This table gives calculated values of the mean nearest-neighbour distance and density for 11 crystals of space group Pm. The calculations used LDA and were carried out in SIESTA 5.4.2. The mean atomic mass follows from the formula of each compound and is included for reference, not as a calculated result.

| crystal | mean nearest-neighbour distance (Å) | density (g/cm³) | mean atomic mass (u) |
|---|---|---|---|
| Li4Cd2SiGeO8 | 1.813 | 4.6 | 30 |
| AgB3P3 | 1.840 | 3.4 | 33 |
| ZrSi7Ge3C5 | 1.999 | 4.4 | 35 |
| Ni2PdRuSi2Ge2 | 2.337 | 8.2 | 66 |
| Ni2PdPtGe4 | 2.379 | 10.2 | 89 |
| Pd3IrSi4 | 2.395 | 9.2 | 78 |
| NiPdIr2Ge4 | 2.417 | 11.8 | 105 |
| Ga2In2SbAsP2 | 2.444 | 5.2 | 78 |
| GaInSb2 | 2.692 | 5.7 | 107 |
| W4Te7Se | 2.718 | 9.9 | 142 |
| Sn2TeS | 2.806 | 5.8 | 99 |

The mean nearest-neighbour distance ranges from 1.813 Å for Li4Cd2SiGeO8 to 2.806 Å for Sn2TeS. In general, the mean atomic mass tends to be higher where the mean nearest-neighbour distance is larger. Sn2TeS and GaInSb2 do not follow the tendency. The mean nearest-neighbour distance is 2.806 Å for Sn2TeS and 2.692 Å for GaInSb2, so larger for Sn2TeS, while the mean atomic mass of Sn2TeS (99 u) is lower than that of GaInSb2 (107 u). It is known that LDA commonly underestimates volumes by a small margin and correspondingly overestimates densities.